# Calculated density of states near the Fermi level and lattice parameter b of crystals of space group P2/m

Listed here are 10 crystals of space group P2/m together with their density of states near the Fermi level and lattice parameter b. The calculations used r2SCAN+D3(BJ) as implemented in the unnamed code.

| crystal | DOS within 0.2 eV of the Fermi level (states/eV per atom) | b (Å) |
|---|---|---|
| TiNb2Re | 0.970 | 4.5420 |
| HfPtTe4 | 0.253 | 4.0055 |
| TaPtTe4 | 0.561 | 3.8782 |
| ZrHfTe2Se2 | 0.081 | 3.8739 |
| HfPtTe2Se2 | 0.143 | 3.8423 |
| TaPtSe4 | 0.509 | 3.6402 |
| NbSnS4 | 0.434 | 3.5314 |
| TaPtS4 | 0.543 | 3.5094 |
| ScTaBi2Cl2 | 0.378 | 3.2237 |
| ScTaSb2Cl2 | 0.395 | 3.1541 |

At the top of the range in lattice parameter b stands TiNb2Re with 4.5420 Å. At the bottom stands ScTaSb2Cl2 with 3.1541 Å. Sorting the table by lattice parameter b leaves the density of states near the Fermi level without any clear pattern. The lattice parameter b barely separates TaPtTe4 (3.8782 Å) from ZrHfTe2Se2 (3.8739 Å), whereas the density of states near the Fermi level does: 0.561 states/eV per atom against 0.081 states/eV per atom.

Calculations of this kind do not show whether all of these crystals can be made, and some exist only on paper.